**Crystals of two elements and their density of states near the Fermi level and density**

Using GPAW at the MS2 level, we obtain the density of states near the Fermi level and density for 8 crystals of two elements. The table below summarizes them. Unlike the other columns, the mean atomic mass requires no calculation, since the formula determines it.

| crystal | structure | DOS within 0.2 eV of the Fermi level (states/eV per atom) | density (g/cm³) | mean atomic mass (u) |
|---|---|---|---|---|
| LaAg2 | P6/mmm | 0.825 | 8.20 | 118.2 |
| FePt | P4/mmm | 0.600 | 15.33 | 125.5 |
| WMo2 | I4/mmm | 0.534 | 13.39 | 125.2 |
| WMo | CsCl type | 0.488 | 14.95 | 139.9 |
| Al2Pt | P4/mmm | 0.429 | 7.90 | 83.0 |
| Rh2As | antifluorite | 0.338 | 10.14 | 93.6 |
| LiPb | CsCl type | 0.327 | 8.27 | 107.1 |
| Mg2Sn | antifluorite | 0.060 | 3.60 | 55.8 |

- As a rule, though not without exception, the crystals with the higher mean atomic mass also show the higher density of states near the Fermi level.
- One exception concerns WMo and LaAg2: WMo has the higher mean atomic mass, 139.9 u compared with 118.2 u, but its density of states near the Fermi level, 0.488 states/eV per atom, is lower than the 0.825 states/eV per atom of LaAg2.
- LaAg2 shows the highest density of states near the Fermi level in the table (0.825 states/eV per atom), while Mg2Sn shows the lowest (0.060 states/eV per atom).